### Computed density and lattice parameter a for a set of crystals of space group P3m1

For 10 crystals of space group P3m1, the density and lattice parameter a listed here were obtained from calculations with rev-vdW-DF2, carried out in CP2K. The values of mean atomic mass are taken from the formula of each crystal and were not calculated.

```
crystal      density (g/cm³)  a (Å)  mean atomic mass (u)
WMo3Te6Se2               7.6  3.531                 116.3
TiSiC2                   3.5  3.194                  25.0
ZrSiC2                   4.4  3.320                  35.8
Si2C                     2.9  3.232                  22.7
HfSiC2                   7.3  3.308                  57.6
W3MoSe6S2                8.1  3.278                  98.8
Si3Ge2Sn3C4              5.1  3.379                  52.8
WMoTe2S2                 7.7  3.373                  99.9
Ti2SeS3                  3.8  3.375                  45.1
Ta2WMoS8                 6.7  3.244                  74.8
```

The mean atomic mass generally increases with the density. Where the density is higher, the mean atomic mass is for the most part higher too. The tendency does not hold for W3MoSe6S2 and WMo3Te6Se2. With a density of 8.1 g/cm³, W3MoSe6S2 lies above WMo3Te6Se2 at 7.6 g/cm³, yet the mean atomic mass of W3MoSe6S2 is lower, with 98.8 u against 116.3 u.

WMo3Te6Se2 is less dense than W3MoSe6S2 despite its heavier atoms. The reason is the larger space each atom occupies in WMo3Te6Se2, 25.35 Å³ as opposed to 20.14 Å³. Of the crystals in the table, W3MoSe6S2 has the highest density, at 8.1 g/cm³, and Si2C the lowest, at 2.9 g/cm³.